The table lists 8 point defects in crystals that contain tungsten with their defect formation energy, maximum atomic spin moment and maximum gap near the Fermi level. We calculate all values with r2SCAN in VASP 6.6.1.

```
crystal	crystal structure	defect	defect formation energy (eV)	max. spin moment of an atom (μB)	max. gap near the Fermi level (eV)
WMoO6	P4cc	Mo vacancy, cell of 31 atoms	17.404	0.320	0.37
Sr2MgWO6	I4/m	Mg vacancy, cell of 39 atoms	10.136	0.174	3.47
Ba2ZnWO6	Fm-3m	Zn vacancy, cell of 39 atoms	6.642	0.168	3.34
HfWO5	C2	O vacancy (next to 2 W), cell of 27 atoms	5.811	0.682	1.85
K2WO4	C2/m	K vacancy (site 2 of 2), cell of 27 atoms	5.716	0.144	5.22
MnWO4	P2/c	O vacancy (next to 1 Mn and 2 W), cell of 23 atoms	5.410	4.475	0.92
Li2CuWMoO8	P1	Li vacancy (site 1 of 2), cell of 25 atoms	5.088	0.700	1.29
WO3	ReO3 type	O interstitial, cell of 33 atoms	3.431	1.627	0.83
```

As a rule, a larger maximum atomic spin moment comes with a smaller maximum gap near the Fermi level. The rule is a tendency, not a law. The Mo vacancy in WMoO6 has a maximum atomic spin moment of 0.320 μB and a maximum gap near the Fermi level of 0.37 eV. The O vacancy in MnWO4 has a larger maximum atomic spin moment, 4.475 μB. Its maximum gap near the Fermi level, 0.92 eV, is nonetheless larger. This pair goes against the trend. The K vacancy in K2WO4 has the largest maximum gap near the Fermi level in the table, at 5.22 eV. The Mo vacancy in WMoO6 has the smallest, at 0.37 eV. The defects have no charge, and their energies assume exchange of atoms with the pure elements.